**Crystals that contain germanium: volume per atom and transverse speed of sound**

The volume per atom and transverse speed of sound given here for 13 crystals that contain germanium are calculated values, obtained with PBEsol in the unnamed code. Unlike the other columns, the mean atomic mass is derived directly from the formula rather than calculated. Calculations of this kind do not show whether all of these crystals can be made, and some of them exist only on paper.

```
crystal       structure  volume per atom (Å³)  transverse speed of sound (km/s)  mean atomic mass (u)
Ti4Pt4SiGe3       P-43m                17.113                               2.6                101.48
GeTe          rock salt                25.771                               2.7                100.11
MnCd2Re5Ge4        Cmmm                17.439                               2.7                125.11
Sc2Ga4FeGe2      I4/mmm                16.689                               2.7                 63.32
Si2GeSn            Fmm2                25.272                               2.8                 61.88
Ge3C               P3m1                16.963                               2.9                 57.48
CuGePS              R3m                18.437                               3.0                 49.80
Sc2GeS             R-3m                18.646                               3.1                 48.65
ScNiGe            P-62m                14.975                               3.4                 58.76
Sr2SiGeN4           I-4                13.558                               3.6                 41.50
Sc7Ga5Ge6O30         P1                11.985                               3.6                 32.90
Hf2SiGeO8          Cmmm                10.557                               4.0                 48.81
Mg2SiGeO6            R3                 9.306                               5.0                 24.53
```

Values of transverse speed of sound extend from 2.6 km/s, calculated for Ti4Pt4SiGe3, up to 5.0 km/s, calculated for Mg2SiGeO6. As a rule, crystals whose transverse speed of sound is higher have a lower mean atomic mass. The tendency is not followed by ScNiGe and CuGePS. Although the transverse speed of sound of ScNiGe is higher (3.4 km/s against 3.0 km/s), its mean atomic mass is higher than that of CuGePS (58.76 u against 49.80 u). For the 3 crystals that contain oxygen, the mean transverse speed of sound amounts to 4.2 km/s. For all others it is 3.0 km/s.